This section reports the electron affinity and band gap of 10 single layers. The values were computed at the SCAN level using VASP.

| crystal | electron affinity (eV) | band gap (eV) |
|---|---|---|
| KI | 1.2 | 4.77 |
| SnCl2 | 4.3 | 2.66 |
| InI | 2.5 | 2.61 |
| ZnAl2S4 | 3.3 | 1.97 |
| W3Se4S2 | 3.7 | 1.76 |
| GaTe | 3.8 | 1.71 |
| Bi2Se3 | 5.1 | 1.10 |
| GeBi2Te4 | 4.2 | 1.08 |
| GeSe2 | 4.2 | 0.97 |
| ZrHfSe4 | 5.1 | 0.85 |

Where the electron affinity is larger, the band gap is mostly smaller. The tendency does not hold for SnCl2 and W3Se4S2: SnCl2 has the larger electron affinity, 4.3 eV against 3.7 eV, but a larger band gap, 2.66 eV against 1.76 eV.